**Crystals of the Cu3Au type that contain zirconium: lattice parameter a and bulk modulus**

The table below lists the lattice parameter a and bulk modulus of 8 crystals of the Cu3Au type that contain zirconium, all calculated with PBE in VASP.

| crystal | a (Å) | bulk modulus (GPa) |
|---|---|---|
| ZrIr3 | 3.9778 | 271.35 |
| ZrZn3 | 4.0732 | 95.57 |
| ZrAl3 | 4.1042 | 103.25 |
| Zr3Al | 4.3812 | 99.86 |
| Zr3Hf | 4.5145 | 94.44 |
| ScZr3 | 4.5323 | 81.16 |
| CeZr3 | 4.6054 | 73.96 |
| YZr3 | 4.6340 | 72.99 |

The largest lattice parameter a in the table belongs to YZr3 (4.6340 Å). The smallest lattice parameter a belongs to ZrIr3 (3.9778 Å). A larger lattice parameter a mostly comes with a lower bulk modulus in this table, though not in every case. Counterexample: ZrAl3, lattice parameter a 4.1042 Å, bulk modulus 103.25 GPa, against ZrZn3, lattice parameter a 4.0732 Å, bulk modulus 95.57 GPa. The lattice parameter a is larger for ZrAl3, the bulk modulus higher.